### Calculated defect formation energy and density of states near the Fermi level of point defects in crystals that contain aluminium

The following table brings together 10 point defects in crystals that contain aluminium, with defect formation energy and density of states near the Fermi level for each, as calculated with PBEsol in the program GPAW.

```
crystal    crystal structure                                                                  defect  defect formation energy (eV)  DOS within 0.4 eV of the Fermi level (states/eV per atom)
V2AlC               P6_3/mmc                                      V-on-Al antisite, cell of 32 atoms                          1.12                                                        0.6
Hf4Al2CN               P-3m1                              Hf vacancy (next to 3 C), cell of 31 atoms                          5.90                                                        0.5
AlPt5P                P4/mmm                                      Al-on-P antisite, cell of 28 atoms                         −0.24                                                        0.3
Al5Ni2                  C2/m                    Al vacancy (next to 8 Al and 5 Ni), cell of 27 atoms                          0.38                                                        0.4
TiNbAlC                P-6m2  Ti vacancy, +0.5% biaxial strain in the (0001) plane, cell of 31 atoms                          5.17                                                        0.4
Al4CuRu               P4/mmm                                     Ru-on-Cu antisite, cell of 24 atoms                         −1.42                                                        0.3
AlIn2Sb2P               P3m1                                     In-on-Al antisite, cell of 24 atoms                         −0.04                                                        0.1
Al3CoCu2              P4/mmm                    Al vacancy (next to 6 Al and 8 Cu), cell of 23 atoms                          0.95                                                        0.3
Al5Co                   P2/m                                     Al-on-Co antisite, cell of 36 atoms                          0.13                                                        0.4
Al3NiCuPt             I4/mmm                                            Cu vacancy, cell of 23 atoms                          0.13                                                        0.3
```

- There is a general trend linking the two properties. Crystals whose defect formation energy is higher mostly have a density of states near the Fermi level that is higher too.
- The comparison between the Al vacancy in Al3CoCu2 and the Al-on-Co antisite in Al5Co breaks the pattern. The defect formation energy is 0.95 eV for the Al vacancy in Al3CoCu2 and 0.13 eV for the Al-on-Co antisite in Al5Co, but the density of states near the Fermi level of the Al vacancy in Al3CoCu2, 0.3 states/eV per atom, is lower than the 0.4 states/eV per atom found for the Al-on-Co antisite in Al5Co.
- Likewise, the defect formation energy of the In-on-Al antisite in AlIn2Sb2P is higher than that of the Ru-on-Cu antisite in Al4CuRu, −0.04 eV against −1.42 eV, and still its density of states near the Fermi level is lower, with 0.1 states/eV per atom for the In-on-Al antisite in AlIn2Sb2P compared with 0.3 states/eV per atom for the Ru-on-Cu antisite in Al4CuRu.
- The 3 crystals in the table that contain carbon have a mean defect formation energy of 4.06 eV, compared with −0.02 eV for the rest.

Here the defects carry no charge, and their energies are calculated for exchange of atoms with the pure elements.